For 9 phosphorus-doped crystals, the distance to the site's neighbours, change in volume per atom and substitution energy were calculated with PBEsol, using GPAW 26.7.0. The values are given in the table below.

| crystal | crystal structure | defect | mean distance to neighbours (Å) | change in volume (%) | substitution energy (eV) |
|---|---|---|---|---|---|
| Si3Ge2C | I-4m2 | P-doped, cell of 30 atoms | 2.430 | 3.41 | −2.25 |
| Si5Ge3 | P3m1 | P-doped, cell of 32 atoms | 2.370 | −0.80 | 0.24 |
| Si5Ge | I-4m2 | P-doped, cell of 30 atoms | 2.365 | −0.77 | 0.21 |
| ZrSiC2 | P3m1 | P-doped, cell of 36 atoms | 2.325 | 2.73 | −0.98 |
| Si3As4 | P-43m | P-doped, cell of 28 atoms | 2.294 | −0.86 | −0.17 |
| SnGeSiC | R3m | P-doped, cell of 28 atoms | 2.253 | 3.74 | −1.06 |
| MgZn3O4 | P3m1 | P-doped, cell of 32 atoms | 2.224 | 3.52 | 4.72 |
| Si4GeC3 | P-43m | P-doped, cell of 32 atoms | 2.187 | −1.54 | −2.61 |
| Si5GeC4 | Cm | P-doped, cell of 30 atoms | 1.835 | −0.58 | 1.33 |

In this set of crystals, the distance to the site's neighbours shows no clear dependence on the substitution energy.

All defects were treated as neutral. Their energies are given for atoms exchanged with the pure elements.